**Computed work function and density of states near the Fermi level for films that contain molybdenum**

Calculated with LDA in CP2K 2026.2, the work function and density of states near the Fermi level of 12 films that contain molybdenum are collected in the table below. Before these calculations, all structures were relaxed with r2SCAN.

```
crystal	crystal structure	film	work function (eV)	DOS within 0.2 eV of the Fermi level (states/eV per atom)
MoAs2(100)	C2/m	15.8 Å	4.737	0.518
MoB2(10-11)	P6/mmm	6.1 Å	5.259	0.395
Ti2Mo2CN(010)	Imm2	4.2 Å	4.174	0.754
Mo2SiC(100)	Pmn2_1	4.5 Å	4.616	0.632
Ti2VMoN2(100)	Imm2	6.0 Å	3.785	1.047
Ti3Al2Mo(10-10)	P-3m1	7.7 Å	4.009	0.973
NaMoO2(11-20)	R-3m	8.5 Å	2.775	0.383
TiMoC(100)	I-4m2	4.2 Å	4.266	0.719
Al5Mo(10-10)	P6_322	12.7 Å	4.245	0.338
MoN(11-20)	WC type	12.8 Å	4.826	0.578
Ti3MoN2(100)	Imm2	6.2 Å	3.859	0.808
Ni4Mo(100)	I4/m	11.3 Å	4.956	0.968
```

At 1.047 states/eV per atom, the density of states near the Fermi level of Ti2VMoN2(100) is the highest in the set. That of Al5Mo(10-10), 0.338 states/eV per atom, is the lowest. Between the density of states near the Fermi level and the work function, no clear relation can be seen in these results.